**Computed degree of spin polarisation near the Fermi level and net spin moment per atom for crystals that contain cobalt**

The table below lists the degree of spin polarisation near the Fermi level and net spin moment per atom of 12 crystals that contain cobalt, calculated with PBEsol in VASP. The calculations were performed on crystal structures that had first been relaxed with PBE. The mean atomic mass requires no calculation. It is obtained from the formula of each crystal.

```
crystal      structure  mean atomic mass (u)  degree of spin polarisation (%)  net moment per atom (μB)
CoBC             P-6m2                  27.3                            86.95                       0.5
Fe2Co3Ni3         R-3m                  58.1                            78.50                       1.5
LaCoO3            Imma                  49.2                            70.97                       0.3
TiAl2Co         I4/mmm                  40.2                            65.42                       0.3
MnCoAs2         Pmn2_1                  65.9                            63.04                       0.3
Fe2Co2Au3Pt       P4mm                 126.9                            51.90                       1.2
Co3NiPtSi5        P4mm                  57.1                            42.47                       0.1
Mn2CoPdSb2         R3m                  86.5                            42.47                       1.2
TaCo2Ni           Pmm2                  89.4                            40.59                       0.5
ZrCo6Mo           Pmm2                  67.6                            35.35                       0.5
TaCo3Rh3W        P-4m2                 106.3                             2.76                       0.0
Co2Ir             C2/c                 103.4                             0.17                       1.1
```

Among these crystals, the degree of spin polarisation near the Fermi level is highest for CoBC (86.95 %) and lowest for Co2Ir (0.17 %). Crystals with a higher degree of spin polarisation near the Fermi level tend to have a lower mean atomic mass, although the relation is not strict. Fe2Co2Au3Pt departs from this tendency: its degree of spin polarisation near the Fermi level is higher than that of ZrCo6Mo (51.90 % against 35.35 %), yet its mean atomic mass is higher (126.9 u against 67.6 u).